# Table of volume per atom and density of states near the Fermi level for crystals of two elements

Here we collect calculated volume per atom and density of states near the Fermi level for 12 crystals of two elements. The calculations used PBEsol and were run in GPAW. Keep in mind that the mean atomic mass is taken from the formula and is not an outcome of the calculations.

\begin{tabular}{lrrrr}
\hline
crystal & structure & volume per atom (Å³) & mean atomic mass (u) & DOS within 0.2 eV of the Fermi level (states/eV per atom) \\
\hline
CuPt2 & I4/mcm & 14.10 & 151.2 & 1.07 \\
Fe2O3 & R-3c & 8.57 & 31.9 & 0.78 \\
NiW3 & Cu3Au type & 14.40 & 152.6 & 0.77 \\
TiAl3 & P4/mmm & 16.14 & 32.2 & 0.75 \\
PtBi2 & CdI2 type & 26.30 & 204.3 & 0.61 \\
LuCu5 & F-43m & 13.64 & 82.1 & 0.54 \\
CoP & Pnma & 11.15 & 45.0 & 0.52 \\
Li4Mg & C2/m & 20.32 & 10.4 & 0.50 \\
W2As3 & C2/m & 17.09 & 118.5 & 0.37 \\
V2O5 & I4/mmm & 15.30 & 26.0 & 0.31 \\
AgAu & Pmmn & 16.94 & 152.4 & 0.29 \\
LuB6 & Pm-3m & 9.55 & 34.3 & 0.12 \\
\hline
\end{tabular}

- CuPt2 has the highest density of states near the Fermi level in the table (1.07 states/eV per atom), and LuB6 the lowest (0.12 states/eV per atom).
- For this set of crystals, the density of states near the Fermi level does not follow the mean atomic mass in any obvious way.
- With mean atomic masses of 151.2 u and 152.4 u, CuPt2 and AgAu are hardly different in this respect. Their densities of states near the Fermi level, 1.07 states/eV per atom and 0.29 states/eV per atom, are clearly apart.